### Formation energy and volume per atom of crystals with the Heusler structure

The table lists the formation energy and volume per atom of 8 crystals with the Heusler structure, calculated with PET-MAD-S 1.6 in UPET 0.3.1. The mean atomic mass is not a calculated result. It follows from the formula.

| crystal | mean atomic mass (u) | formation energy (eV/atom) | volume per atom (Å³) |
|---|---|---|---|
| Li2CuP | 27.1 | −0.314 | 12.15 |
| Li2CuAs | 38.1 | −0.351 | 13.30 |
| ZnCuPt2 | 129.8 | −0.417 | 13.81 |
| LiPt2Sn | 129.0 | −0.607 | 15.62 |
| Li2CuSb | 49.8 | −0.288 | 15.73 |
| CuHgPt2 | 163.6 | −0.003 | 15.79 |
| Li2CuBi | 71.6 | −0.204 | 16.76 |
| LiIn2Ru | 84.4 | −0.216 | 16.90 |

The largest volume per atom belongs to LiIn2Ru, at 16.90 Å³. The smallest belongs to Li2CuP, at 12.15 Å³. In most cases, the crystal with the larger volume per atom also has the higher formation energy. LiPt2Sn and Li2CuP go against this. LiPt2Sn has the larger volume per atom (15.62 Å³ against 12.15 Å³), yet its formation energy is lower: −0.607 eV/atom against −0.314 eV/atom. Though LiPt2Sn and CuHgPt2 differ little in volume per atom (15.62 Å³ against 15.79 Å³), their formation energies differ clearly (−0.607 eV/atom against −0.003 eV/atom).